This table summarizes density, volume per atom and density of states near the Fermi level of 9 crystals of three elements, as computed at the r2SCAN level with VASP. Mean atomic mass is derived from composition, not from the calculations.

| crystal | structure | mean atomic mass (u) | density (g/cm³) | volume per atom (Å³) | DOS within 0.2 eV of the Fermi level (states/eV per atom) |
|---|---|---|---|---|---|
| Na6CdSn2 | C2/m | 54 | 3.1 | 28.9 | 0.077 |
| HfV3N4 | I4/mmm | 48 | 8.5 | 9.5 | 0.827 |
| NbIr6W | P-6m2 | 179 | 20.2 | 14.7 | 0.435 |
| Na2TaBr6 | Fm-3m | 78 | 4.3 | 30.6 | 0.889 |
| Al4CuRh | Cmmm | 46 | 4.6 | 16.4 | 0.363 |
| ZrHf3Si4 | Pm | 92 | 9.0 | 17.1 | 0.219 |
| SiGeSn2 | Pmm2 | 85 | 5.0 | 27.9 | 0.035 |
| LuOs3B2 | P6/mmm | 128 | 16.1 | 13.2 | 0.504 |
| WMoGe2 | P2_1 | 106 | 11.5 | 15.4 | 0.625 |

A larger volume per atom mostly goes with a lower density, though not in every case. Compared with HfV3N4, NbIr6W has a larger volume per atom (14.7 Å³ versus 9.5 Å³) and yet a higher density (20.2 g/cm³ versus 8.5 g/cm³). Because density is mean atomic mass over volume per atom, the heavier atoms of NbIr6W (179 u on average, against 48 u for HfV3N4) make it denser than HfV3N4, even though its volume per atom is larger.